The table lists the band gap and electron affinity of 6 sheets that contain gallium, calculated with PBE+D3 in GPAW 26.7.0.

| crystal | form | band gap (eV) | electron affinity (eV) |
|---|---|---|---|
| GaS | 3 layers | 1.847 | 4.0 |
| GaN | single layer | 1.890 | 3.4 |
| AlGaTe2 | 2 layers | 1.358 | 3.9 |
| GaSe | single layer | 1.903 | 3.9 |
| Ga2SeS | 2 layers | 1.675 | 3.9 |
| GaTe | turned 180°, Te over Te | 1.169 | 3.9 |

The band gap is largest for GaSe, at 1.903 eV, and smallest for GaTe, at 1.169 eV. The band gap shows no obvious dependence on the electron affinity across the table.